Each row of the table is one of 6 crystals that contain tellurium, and the columns give the band gap and mean nearest-neighbour distance. These values were obtained by calculation with PBE+SOC in the unnamed code.

```json
[
  {"crystal": "YbTe (rock salt)", "band gap (eV)": 0.0, "mean nearest-neighbour distance (Å)": 3.1324},
  {"crystal": "NaAuTe (P4/nmm)", "band gap (eV)": 0.0, "mean nearest-neighbour distance (Å)": 3.0174},
  {"crystal": "NaAgTe (P4/nmm)", "band gap (eV)": 0.2, "mean nearest-neighbour distance (Å)": 3.0338},
  {"crystal": "NaCuTe (P4/nmm)", "band gap (eV)": 0.4, "mean nearest-neighbour distance (Å)": 2.8769},
  {"crystal": "CsNaTe (P4/nmm)", "band gap (eV)": 1.0, "mean nearest-neighbour distance (Å)": 3.2365},
  {"crystal": "NaLiTe (P4/nmm)", "band gap (eV)": 2.0, "mean nearest-neighbour distance (Å)": 2.9311}
]
```

The largest mean nearest-neighbour distance belongs to CsNaTe (3.2365 Å), the smallest to NaCuTe (2.8769 Å). It is worth checking whether mean nearest-neighbour distance and band gap are related. In this table they show no clear connection. In NaCuTe 2.8769 Å, NaAgTe 3.0338 Å, NaAuTe 3.0174 Å, a single element moves down its group at each step, yet the mean nearest-neighbour distance goes up at some steps and down at others.